### Calculated band gaps for crystals that contain oxygen

This report covers 15 crystals that contain oxygen. Their band gaps were obtained from PBEsol+D3 calculations carried out with GPAW. The crystal structures were relaxed beforehand with r2SCAN, a different method from the one used for these values. The mean atomic mass in the table is not a result of the calculations but follows directly from the formula.

```
crystal           mean atomic mass (u)  band gap (eV)
SiO2 (C222_1)                       20            5.7
KAlGeO4 (P31c)                      29            3.9
SiGeO4 (Cmmm)                       27            3.2
LaLuMgO4 (I4mm)                     57            2.8
SnO2 (P6_222)                       50            2.0
CeO2 (fluorite)                     57            1.9
SiGeSn2O8 (Imm2)                    39            1.7
GaInO3 (R32)                        47            1.6
CaZn2O3 (I-4m2)                     36            1.4
ZnSnO3 (R32)                        46            1.2
In2O3 (Ia-3)                        56            1.0
SnO2 (P4_2/mnm)                     50            1.0
MgCdO2 (P3m1)                       42            0.8
Zn5CdO6 (P3m1)                      45            0.2
Ca2CuO3 (Immm)                      32            0.0
```

Taken side by side, the mean atomic mass and the band gap of these crystals scatter without a clear pattern. Of the crystals in the table, 3 contain silicon. Their mean band gap is 3.5 eV, while the others have a mean of 1.5 eV. Among these crystals, Ca2CuO3 has the smallest band gap, 0.0 eV, while SiO2 has the largest band gap, 5.7 eV.